Below you find the density of states near the Fermi level and Fermi velocity for 20 crystals of three elements. The numbers are calculated values. We used SCAN in VASP. We did not relax the structures with the same method. That step was done with PBE. The mean atomic mass is not a calculated result. It follows from the formula.

| crystal | structure | DOS within 0.2 eV of the Fermi level (states/eV per atom) | mean atomic mass (u) | mean Fermi velocity (×10⁵ m/s) |
|---|---|---|---|---|
| VCrH | Cm | 0.516 | 34.65 | 3.24 |
| Mo2GeC | P-4m2 | 0.594 | 69.14 | 3.96 |
| NbCrC2 | P-6m2 | 0.584 | 42.23 | 3.06 |
| InAg2Au | Heusler | 0.269 | 131.88 | 13.34 |
| TaSiGe | I4mm | 0.274 | 93.89 | 7.95 |
| AlCuAg2 | P3m1 | 0.199 | 76.57 | 10.64 |
| In2TeC | R-3m | 0.315 | 92.31 | 8.36 |
| TiCrC2 | P4/mmm | 0.446 | 30.97 | 3.20 |
| ZrWC2 | R-3m | 0.265 | 74.77 | 6.25 |
| VMoP2 | Imm2 | 0.506 | 52.21 | 3.84 |
| Cu2NF | P-4m2 | 0.328 | 40.02 | 3.52 |
| NbSiC2 | R3m | 0.442 | 36.25 | 3.40 |
| AlCu2Ir | P4/mmm | 0.504 | 86.57 | 4.54 |
| Hf2CN | R-3m | 0.217 | 95.75 | 9.31 |
| TaSiC2 | R3m | 0.373 | 58.26 | 3.71 |
| In2CuSn | P3m1 | 0.444 | 102.97 | 9.17 |
| Co2PdPt | P4/mmm | 0.793 | 104.84 | 3.99 |
| AlWMo | Imm2 | 0.591 | 102.26 | 5.20 |
| TaNbN2 | P3m1 | 0.234 | 75.47 | 3.33 |
| ZrW2Mo | P2/m | 0.772 | 138.71 | 4.95 |

The Fermi velocity spans a range from 3.06 ×10⁵ m/s for NbCrC2 to 13.34 ×10⁵ m/s for InAg2Au. Crystals with a higher mean atomic mass tend to have a higher Fermi velocity as well. Take Co2PdPt and AlCuAg2. The mean atomic mass of Co2PdPt is higher, 104.84 u against 76.57 u. But its Fermi velocity is lower, 3.99 ×10⁵ m/s against 10.64 ×10⁵ m/s. Also look at ZrW2Mo and Hf2CN. With 138.71 u, ZrW2Mo has a higher mean atomic mass than Hf2CN, which has 95.75 u. The Fermi velocity does not follow. It is 4.95 ×10⁵ m/s for ZrW2Mo and 9.31 ×10⁵ m/s for Hf2CN. So the Fermi velocity of ZrW2Mo is lower. Among the crystals that contain indium, 3 in all, the mean Fermi velocity is 10.29 ×10⁵ m/s. Among the others it is 4.95 ×10⁵ m/s.